With PBEsol in VASP 6.6.1, the density of states near the Fermi level and net spin moment per atom were calculated for 11 crystals that contain iron. The results are listed in the table. The column of mean atomic mass comes from the formula, not from the calculations.

| crystal | structure | mean atomic mass (u) | DOS within 0.2 eV of the Fermi level (states/eV per atom) | net moment per atom (μB) |
|---|---|---|---|---|
| MnFe6Pd | P4/mmm | 62 | 1.16 | 2.13 |
| Fe3Pd | Cu3Au type | 68 | 1.09 | 2.06 |
| MnFe3CoNi | Amm2 | 57 | 1.48 | 1.80 |
| CrFe4 | C2/m | 55 | 0.93 | 1.60 |
| AlFeCo2 | Heusler | 50 | 0.28 | 1.23 |
| FeNi2Pd | P4/mmm | 70 | 0.79 | 1.15 |
| YHfFe4 | F-43m | 82 | 0.73 | 1.00 |
| Sr2Fe2Se2OF2 | I4/mmm | 55 | 0.50 | 0.85 |
| TaFePb2O6 | Pmm2 | 75 | 0.31 | 0.38 |
| FeMo7 | Im-3m | 91 | 0.68 | 0.24 |
| Nb2CrFe | P4/mmm | 73 | 0.69 | 0.07 |

At the top of the range in net spin moment per atom stands MnFe6Pd, with 2.13 μB. At the bottom stands Nb2CrFe, with 0.07 μB. Crystals with a higher density of states near the Fermi level mostly have a larger net spin moment per atom as well. This is a tendency, not a strict rule.

Nb2CrFe is an exception. Its density of states near the Fermi level is higher than that of AlFeCo2 (0.69 states/eV per atom against 0.28 states/eV per atom). Yet its net spin moment per atom, 0.07 μB, is smaller than that of AlFeCo2, 1.23 μB. A mean net spin moment per atom of 1.78 μB is obtained for the 3 crystals that contain palladium. The remaining crystals give 0.90 μB.